### Calculated minimum optical phonon frequency, Debye temperature and Poisson's ratio for a set of crystals that contain manganese

The table below gives the minimum optical phonon frequency, Debye temperature and Poisson's ratio of 9 crystals that contain manganese, all calculated with PBE in the unnamed plane-wave code.

| crystal | min. optical phonon at Γ (cm⁻¹) | elastic Debye temperature (K) | Poisson's ratio |
|---|---|---|---|
| BaMnBiP (I4/mmm) | 37 | 226.9 | 0.237 |
| Mn4P (Pm-3m) | -123 | 331.8 | 0.312 |
| Na2MnFeF6 (C2/m) | 60 | 331.9 | 0.342 |
| MnZn3 (Cu3Au type) | 140 | 343.6 | 0.265 |
| Mn2Pd (P-3m1) | 82 | 345.3 | 0.262 |
| Mn7FeNi8 (Fmmm) | 50 | 355.7 | 0.361 |
| K2MgMnF6 (C2/m) | 81 | 395.3 | 0.283 |
| Ti2MnIr (P4/mmm) | 161 | 433.7 | 0.295 |
| TiMn2Mo (Heusler) | 223 | 518.7 | 0.296 |

As a tendency, a higher Debye temperature goes with a higher minimum optical phonon frequency. Mn7FeNi8 and MnZn3 go against this. The Debye temperature of Mn7FeNi8 is higher (355.7 K against 343.6 K), but its minimum optical phonon frequency is lower (50 cm⁻¹ against 140 cm⁻¹). The minimum optical phonon frequency ranges from -123 cm⁻¹ for Mn4P to 223 cm⁻¹ for TiMn2Mo. The phonon table lists imaginary frequencies as negative values. Any such value shows that the structure is not stable in this form.